## Calculated effective hole mass and effective electron mass of crystals that contain phosphorus

Table entries give the effective hole mass and effective electron mass for 15 crystals that contain phosphorus. These values come from PBEsol calculations carried out in SIESTA.

| crystal | hole mass (mₑ) | electron mass (mₑ) |
|---|---|---|
| AlIn6As2P5 (R3m) | 0.11 | 0.04 |
| Li4Zn4As3P (P-43m) | 0.15 | 0.07 |
| Mg3AsP (Cmme) | 0.44 | 0.10 |
| AlIn2P3 (Imm2) | 0.23 | 0.11 |
| Ga3InP4 (R3m) | 0.23 | 0.12 |
| Ga3InP4 (P-4m2) | 0.21 | 0.19 |
| K5Ca2P3 (I4/mmm) | 0.66 | 0.21 |
| InB3P4 (I-42m) | 0.26 | 0.28 |
| Al5As3P2 (R3m) | 0.28 | 0.31 |
| Al3Ga2AsP4 (R3m) | 0.31 | 0.33 |
| Al3In2AsP4 (R3m) | 0.26 | 0.34 |
| AlBPN (Pmc2_1) | 0.37 | 0.52 |
| TlPO3 (P-42_1c) | 1.22 | 0.56 |
| Li16Nb2P8O (R-3) | 1.12 | 0.75 |
| ScAlAsP (Cc) | 1.15 | 2.10 |

In general, the effective electron mass rises with the effective hole mass, though not in every case. Mg3AsP and InB3P4 run against this tendency. Mg3AsP has the larger effective hole mass (0.44 mₑ against 0.26 mₑ), yet its effective electron mass is smaller (0.10 mₑ against 0.28 mₑ). The tendency is broken once more by K5Ca2P3 in comparison with Al3In2AsP4. Of the two, K5Ca2P3 shows the larger effective hole mass, 0.66 mₑ as opposed to 0.26 mₑ. Its effective electron mass of 0.21 mₑ is smaller than that of Al3In2AsP4, which is 0.34 mₑ. The effective hole mass ranges from 0.11 mₑ for AlIn6As2P5 to 1.22 mₑ for TlPO3. The mean effective hole mass is 0.22 mₑ for the 6 crystals that contain indium. It is 0.63 mₑ for all other crystals in the table.